The table lists the band gaps of 13 crystals that contain cadmium, calculated with PW91 in GPAW. A separate method, PBEsol, was used to relax the structures first. The mean atomic mass follows directly from the formula and is not a calculated value.

```
crystal	structure	band gap (eV)	mean atomic mass (u)
ZnCdSi2O6	Cm	1.492	33.0
Zn2Cd2GeSnO8	Pmm2	0.681	48.2
GaIn3Cd2O8	R-3m	1.085	54.8
CdS	wurtzite	1.170	72.2
ZnCd3HgS5	Cm	0.822	76.3
ZnCdSe2	P-4m2	0.804	83.9
Cd4TeS3	P3m1	0.000	84.2
ZnCd3HgSe5	Cm	0.287	99.8
Sr4CdHgGe2	R-3m	0.000	101.1
Cd2SnTeSe2	P3m1	0.000	104.8
ZnCd2Te3	P3m1	0.783	112.2
CdTe	NiAs type	0.000	120.0
ZnCd3HgTe5	Cm	0.454	124.1
```

Crystals with a higher mean atomic mass mostly have a smaller band gap. Compare ZnCd2Te3 and Cd4TeS3: ZnCd2Te3 has the higher mean atomic mass (112.2 u, 84.2 u), but the larger band gap (0.783 eV, 0.000 eV).